The table below lists the density and mean nearest-neighbour distance of 13 crystals that contain gallium, all of which I calculated with GFN1-xTB in tblite 0.8.0.

| crystal | structure | density (g/cm³) | mean nearest-neighbour distance (Å) |
|---|---|---|---|
| Al2Ga2As3N | C2 | 4.59 | 2.18 |
| Al2Ga2SbAs3 | P-4m2 | 4.70 | 2.47 |
| GaIn2As3 | P3m1 | 5.56 | 2.55 |
| AlGa4SbAs2P2 | Cm | 4.48 | 2.44 |
| Ga4SbAs3 | Pm | 5.13 | 2.51 |
| GaB4P5 | Cm | 3.21 | 2.03 |
| Al2GaAs3 | Cm | 4.30 | 2.43 |
| Ga3BAs4 | R3m | 5.08 | 2.33 |
| Ga3AlAs4 | P-4m2 | 4.75 | 2.47 |
| Al3Ga2InAsP5 | Cm | 3.48 | 2.41 |
| AlGa2As3 | Cm | 4.67 | 2.45 |
| Al4GaAs2P3 | Imm2 | 3.22 | 2.39 |
| Ga4In3P7 | R3m | 4.18 | 2.45 |

- Crystals with a higher density mostly have a larger mean nearest-neighbour distance as well, though this is a tendency and not a strict rule.
- An example that breaks the pattern is Ga3BAs4 compared with Ga4In3P7. Its density (5.08 g/cm³) is higher than that of Ga4In3P7 (4.18 g/cm³), and still its mean nearest-neighbour distance (2.33 Å) is smaller than the 2.45 Å of Ga4In3P7.
- If I only take the 5 crystals that contain phosphorus, the mean density is 3.71 g/cm³. The other crystals give a mean of 4.85 g/cm³.
- At the top of the range for density is GaIn2As3 with 5.56 g/cm³, and at the bottom is GaB4P5 with 3.21 g/cm³.